Below, 7 crystals of three elements are listed together with their minimum direct gaps, which were obtained from RPBE calculations in Quantum ESPRESSO. Before the values were calculated, the structures were relaxed with PBEsol. The mean atomic mass in the table is not a result of the calculations but follows from the formula.

<table>
<tr><th>crystal</th><th>mean atomic mass (u)</th><th>minimum direct gap (eV)</th></tr>
<tr><td>InBN2 (P3m1)</td><td>38</td><td>0.9</td></tr>
<tr><td>ZrHfO4 (P2_1/m)</td><td>56</td><td>4.5</td></tr>
<tr><td>TaCu3S4 (P-43m)</td><td>62</td><td>2.4</td></tr>
<tr><td>AlGa2P3 (Cm)</td><td>43</td><td>1.7</td></tr>
<tr><td>AlInO3 (R-3c)</td><td>38</td><td>2.3</td></tr>
<tr><td>YVO4 (I4_1/amd)</td><td>34</td><td>3.0</td></tr>
<tr><td>Mg3Zn2O5 (I4/mmm)</td><td>28</td><td>3.4</td></tr>
</table>

The minimum direct gap ranges from 0.9 eV for InBN2 to 4.5 eV for ZrHfO4. Across these crystals, the mean atomic mass gives no clear indication of the minimum direct gap.